### A table of crystals of space group P2/m that contain nitrogen and their band gaps

This table collects 6 crystals of space group P2/m that contain nitrogen together with their band gaps. The values come from calculations with AM05, run in VASP 6.6.1. A different method, PBEsol, was used earlier to relax the crystal structures. Unlike the other columns, the mean atomic mass is not calculated from the crystal structure but from the formula alone.

```
crystal	mean atomic mass (u)	band gap (eV)
HfNbMo2N4	64.9	0.000
ZrHfMo2N4	64.7	0.000
HfTiMo2N4	59.3	0.000
YScIn2N4	52.4	1.797
YSc2InN4	43.7	0.689
Y2AlGaN4	41.3	0.995
```

There is a tendency here: a higher mean atomic mass usually goes along with a smaller band gap. YScIn2N4 and YSc2InN4 go against this. With 52.4 u, YScIn2N4 has the higher mean atomic mass (for YSc2InN4 it is 43.7 u), but the band gap of YScIn2N4, 1.797 eV, is larger than that of YSc2InN4, 0.689 eV. The 3 crystals that contain molybdenum have a mean band gap of 0.000 eV. For the others, the mean is 1.160 eV.